Shear modulus, elastic constant C44 and formation energy of crystals of two elements, calculated values

Calculated shear modulus, elastic constant C44 and formation energy of 13 crystals of two elements are collected in the table. All values were obtained with SevenNet-0 in SevenNet.

| crystal | shear modulus (GPa) | C44 (GPa) | formation energy (eV/atom) |
|---|---|---|---|
| SiGe3 (P-4m2) | 23.69 | 24.4 | −0.009 |
| Nb3Ni (Pm-3n) | 40.84 | 32.5 | −0.033 |
| Cd4Ag5 (I4/mmm) | 13.12 | 14.9 | −0.059 |
| NbMo (CsCl type) | 35.38 | 31.0 | −0.221 |
| MoP (WC type) | 69.63 | 102.7 | −0.639 |
| Zr3Au4 (R-3) | 17.62 | 16.6 | −0.533 |
| CoCu7 (P-6m2) | 28.57 | 12.9 | 0.220 |
| MnAl3 (Cu3Au type) | 17.61 | 34.4 | −0.200 |
| Ba4Sb3 (I-43d) | 9.91 | 7.9 | −1.130 |
| TiO2 (fluorite) | 95.82 | 49.1 | −2.878 |
| Li2F (CdI2 type) | 10.68 | 4.8 | −1.818 |
| FePd (WC type) | 45.73 | 44.8 | −0.059 |
| LiMg (CsCl type) | 10.84 | 20.2 | −0.053 |

Of the crystals in the table, CoCu7 has the highest formation energy (0.220 eV/atom) and TiO2 the lowest formation energy (−2.878 eV/atom). In this table, the formation energy and the elastic constant C44 vary largely independently of each other.